Crystals that contain iron: calculated volume per atom and density

The following table gives volume per atom and density for 14 crystals that contain iron. The values were obtained with CHGNet 0.3.0, as implemented in the chgnet package. The mean atomic mass is derived from the composition and does not depend on the calculations.

```
crystal    structure  volume per atom (Å³)  density (g/cm³)  mean atomic mass (u)
Ta7Fe6          R-3m                14.662             14.0                   123
InFeAgPd       F-43m                16.759              9.5                    96
FeNi3         I4/mmm                10.951              8.8                    58
AlFeBi2O6     P4/mmm                11.557              8.6                    60
Fe6SnAs        P-6m2                12.986              8.5                    66
Fe3PdN         Pm-3m                11.417              8.4                    58
Fe3Co2          R-3m                11.370              8.3                    57
FeSb2           Pnnm                20.261              8.2                   100
NbFeCoSi       F-43m                12.561              7.8                    59
BiFeO3          P4mm                13.871              7.5                    63
FeN        rock salt                 8.431              6.9                    35
FeSi           P2_13                10.940              6.4                    42
GaFeO3           R32                10.329              5.6                    35
K2FeAgF6       Fm-3m                16.786              3.5                    36
```

The volume per atom and the mean atomic mass tend to rise together: a larger volume per atom usually comes with a higher mean atomic mass. K2FeAgF6 does not follow this tendency: its volume per atom is larger than that of AlFeBi2O6 (16.786 Å³ compared with 11.557 Å³), yet its mean atomic mass is lower (36 u compared with 60 u). Some of these crystals exist only on paper, and calculations of this kind do not show which of them can be made.